## Density of states near the Fermi level, density and band gap of crystals that contain gallium

For 13 crystals that contain gallium, the table gives density of states near the Fermi level, density and band gap as calculated with LDA in CP2K 2026.2.

```
crystal            DOS within 0.2 eV of the Fermi level (states/eV per atom)  density (g/cm³)  band gap (eV)
Al2GaSb2N (Cm)                                                          0.12             5.15           0.00
Ga4SbN3 (P3m1)                                                          0.15             6.20           0.00
AlGa3Bi3P (Pmm2)                                                        0.06             6.74           0.00
Ga4AsN3 (Cm)                                                            0.08             6.03           0.00
CsGaSeO (Pmm2)                                                          0.25             5.05           0.00
Ga2BSb3 (P3m1)                                                          0.03             5.88           0.00
Ga2Bi2Te3 (R-3m)                                                        0.40             8.04           0.00
Ga3In2Sb5 (R3m)                                                         0.03             5.77           0.00
GaSi (I-4m2)                                                            0.42             5.00           0.00
Ga2PN (P-3m1)                                                           0.31             6.02           0.00
Ga5Cd (P-6m2)                                                           0.35             7.01           0.00
Cr4AlGaC2 (P-6m2)                                                       0.75             6.51           0.00
GaSbTe3 (R3m)                                                           0.33             6.72           0.00
```

Of the crystals in the table, Ga2Bi2Te3 has the highest density, 8.04 g/cm³, and GaSi the lowest density, 5.00 g/cm³. Comparing the density with the density of states near the Fermi level row by row gives no clear pattern. Usually the band gaps from LDA fall below the measured ones.